We calculated the density and transverse speed of sound of 12 crystals of space group Pm that contain ruthenium with PET-OMat-S, using UPET, and the results are listed below.

```
crystal        density (g/cm³)  transverse speed of sound (km/s)
Ni3RuSi4                 6.445                             3.727
Zr3VRuMoSi3              6.803                             3.478
Al4NiCuRhRu              6.864                             3.270
Ni3RuSi3Ge               6.987                             3.455
Ni2Ru2Si3Ge              7.416                             3.312
Sc2TaNbRu4Si4            7.876                             3.200
CoRuSiGe                 8.004                             3.234
Pd2Ru2Si3Ge              8.096                             3.251
PdRu3Ge4                 9.470                             2.811
CoPt2RuSi4               9.786                             2.944
Pt2Ru2Si3Ge             10.531                             2.833
PtRuSiGe                10.884                             2.657
```

The highest density in the table belongs to PtRuSiGe (10.884 g/cm³). The lowest density belongs to Ni3RuSi4 (6.445 g/cm³). On the whole, a higher density goes with a lower transverse speed of sound in this table. Expect some exceptions. An example that breaks the pattern: Pd2Ru2Si3Ge (density 8.096 g/cm³, transverse speed of sound 3.251 km/s) and Sc2TaNbRu4Si4 (density 7.876 g/cm³, transverse speed of sound 3.200 km/s). Although the density of Pd2Ru2Si3Ge is higher, its transverse speed of sound is higher.